## Results for point defects in crystals that contain scandium: defect formation energy and maximum gap near the Fermi level

For 12 point defects in crystals that contain scandium, the table gives the defect formation energy and maximum gap near the Fermi level as calculated with PBEsol in Quantum ESPRESSO 7.5.

| crystal | crystal structure | defect | defect formation energy (eV) | max. gap near the Fermi level (eV) |
|---|---|---|---|---|
| ScAlGaInO6 | R3 | Al-on-Ga antisite, cell of 40 atoms | -2.8 | 3.14 |
| Sc4S3O3 | R32 | Sc interstitial, cell of 31 atoms | -0.7 | 0.81 |
| CuScO2 | R-3m | Li interstitial, cell of 29 atoms | 0.4 | 1.98 |
| Sc4InN5 | C2/m | O interstitial, cell of 31 atoms | 0.8 | 1.04 |
| ScGaIn2N4 | P3m1 | H interstitial, cell of 33 atoms | 1.1 | 0.86 |
| Sc2AlGaS6 | R3 | S vacancy (site 2 of 2), cell of 29 atoms | 2.3 | 1.32 |
| Sc2InN3 | C2/m | N vacancy (next to 2 In and 4 Sc), cell of 35 atoms | 2.6 | 0.56 |
| Sc2Te2Se | – | Se vacancy, sheet, cell of 34 atoms | 3.5 | 0.44 |
| Sc3InN4 | I4/mmm | In vacancy, cell of 31 atoms | 4.7 | 0.49 |
| ScGa2InO6 | R3 | In-on-Sc antisite, cell of 40 atoms | 4.8 | 2.61 |
| ScTaO4 | Pc | O vacancy (site 2 of 4), cell of 23 atoms | 6.0 | 2.20 |
| Sc2Se3 | R-3 | Sc vacancy (site 2 of 3), cell of 39 atoms | 7.0 | 0.86 |

No clear relation between maximum gap near the Fermi level and defect formation energy emerges from the table. The mean maximum gap near the Fermi level is 2.15 eV for the 5 crystals that contain oxygen and 0.80 eV for all others. Each defect is neutral, and its energy refers to exchange of atoms with the pure elements.